## Calculated volume per atom, estimated Vickers hardness and bulk modulus for crystals that contain silicon

The workflow computed volume per atom, estimated Vickers hardness and bulk modulus for 10 crystals that contain silicon. It used PET-OMat-S as the method and UPET 0.3.1 as the program. The results are collected in the following table. Mean atomic masses are taken from the chemical formulas. They are not outputs of the calculations.

| crystal | mean atomic mass (u) | volume per atom (Å³) | estimated Vickers hardness (GPa) | bulk modulus (GPa) |
|---|---|---|---|---|
| SiGe5N8 (F-43m) | 36 | 9.92 | 25.94 | 220.62 |
| Si5SnC6 (R3) | 28 | 11.36 | 24.00 | 190.17 |
| Si2SnC3 (P6_3mc) | 35 | 12.39 | 19.09 | 168.90 |
| Si12SnC3 (P3m1) | 31 | 17.05 | 8.52 | 87.77 |
| Si9Ge2Sn (Cm) | 43 | 22.00 | 7.75 | 75.98 |
| Si6Ge7Sn (R3) | 57 | 22.87 | 7.20 | 67.30 |
| Si8GeSn3 (P1) | 54 | 23.97 | 6.55 | 67.16 |
| Si5GeSn2 (Cmm2) | 56 | 24.24 | 6.19 | 65.53 |
| SiGe3Sn3C (R3m) | 77 | 23.90 | 4.83 | 59.71 |
| Si2GeSn5 (Cm) | 90 | 30.60 | 4.18 | 43.75 |

Ranking the crystals by estimated Vickers hardness gives the same ranking as by bulk modulus, without exception. Consider the 7 crystals that contain germanium. Their estimated Vickers hardness averages 8.95 GPa. The remaining crystals average 17.20 GPa.